**Calculated values of maximum atomic spin moment and gap between filled and empty levels for point defects in crystals that contain silicon**

The maximum atomic spin moment and gap between filled and empty levels of 7 point defects in crystals that contain silicon are listed in the table below. All values were calculated with LDA in GPAW 26.7.0. The calculations were carried out on structures that had already been relaxed with PBEsol.

\begin{tabular}{lrrrr}
\hline
crystal & crystal structure & defect & max. spin moment of an atom (μB) & gap between filled and empty levels (eV) \\
\hline
MgZnSiO4 & I2\_12\_12\_1 & Zn vacancy, cell of 27 atoms & 0.17 & 0.000 \\
Si3N4 & I-43d & B-doped, cell of 28 atoms & 0.04 & 0.000 \\
Sc2Si2O7 & C2/m & 16.7\% Mg & 0.15 & 0.000 \\
HfSi5N8 & I-4 & N interstitial, cell of 29 atoms & 0.14 & 0.048 \\
SiGeO4 & Pmn2\_1 & 6.25\% N & 0.29 & 0.203 \\
Si3GeO8 & P-4 & N-doped, cell of 24 atoms & 0.29 & 0.431 \\
SiO2 & P1 & P-doped, cell of 24 atoms & 0.31 & 0.929 \\
\hline
\end{tabular}

Crystals with a larger gap between filled and empty levels tend to have a larger maximum atomic spin moment as well. One deviation is seen for the N interstitial in HfSi5N8 compared with the Zn vacancy in MgZnSiO4: the gap between filled and empty levels is larger for the N interstitial in HfSi5N8 (0.048 eV) than for the Zn vacancy in MgZnSiO4 (0.000 eV), whereas the maximum atomic spin moment of the N interstitial in HfSi5N8 (0.14 μB) is smaller than that of the Zn vacancy in MgZnSiO4 (0.17 μB).